### Films with (001) faces and their surface energy, minimum direct gap and ionisation energy

For 19 films with (001) faces, the surface energy, minimum direct gap and ionisation energy given below were obtained from PBE calculations carried out in CP2K 2026.2.

| crystal | crystal structure | film | surface energy (J/m²) | minimum direct gap (eV) | ionisation energy (eV) |
|---|---|---|---|---|---|
| PbSe(001) | rock salt | 6.2 Å | 0.136 | 1.237 | 4.5 |
| ScTaO4(001) | P2/c | 5.2 Å | 1.145 | 3.073 | 6.9 |
| BaSiN2(001) | Cmce | 11.3 Å | 1.266 | 2.024 | 3.0 |
| ZrHfO4(001) | P2_1/c | 10.7 Å | 1.287 | 3.571 | 6.5 |
| Mg4ZnO5(001) | Immm | 15.1 Å | 2.272 | 1.686 | 4.8 |
| TaNO(001) | C2/m | 6.4 Å | 1.147 | 2.050 | 6.1 |
| NaLuO2(001) | I4_1/amd | 7.5 Å | 0.806 | 2.844 | 4.3 |
| GeSnO4(001) | P2_1/c | 9.9 Å | 1.265 | 0.612 | 7.7 |
| MgGeO3(001) | C2/m | 11.5 Å | 1.374 | 1.249 | 6.4 |
| SrI2(001) | Pnma | 12.8 Å | 0.223 | 3.360 | 6.8 |
| ZnP2(001) | P2_1/c | 11.2 Å | 0.675 | 0.350 | 5.2 |
| Ga2O3(001) | C2/m | 22.9 Å | 1.052 | 0.891 | 6.9 |
| NbAlO4(001) | C2/m | 18.7 Å | 0.695 | 3.255 | 6.9 |
| SiGeO4(001) | P2_1 | 14.3 Å | 1.398 | 2.567 | 7.9 |
| HfO2(001) | I4_1/amd | 10.6 Å | 1.380 | 3.603 | 5.9 |
| Al2O3(001) | C2/m | 22.0 Å | 1.502 | 2.771 | 6.6 |
| BiVO4(001) | I4_1/a | 8.8 Å | 0.397 | 2.018 | 7.3 |
| Ta3N5(001) | Cmcm | 10.3 Å | 1.683 | 1.447 | 4.8 |
| MgO(001) | rock salt | 8.4 Å | 0.956 | 3.543 | 5.1 |

No clear relation between surface energy and minimum direct gap is apparent in this table. For MgGeO3(001) and SiGeO4(001), the surface energy is almost the same (1.374 J/m² versus 1.398 J/m²), whereas the minimum direct gap differs clearly (1.249 eV versus 2.567 eV).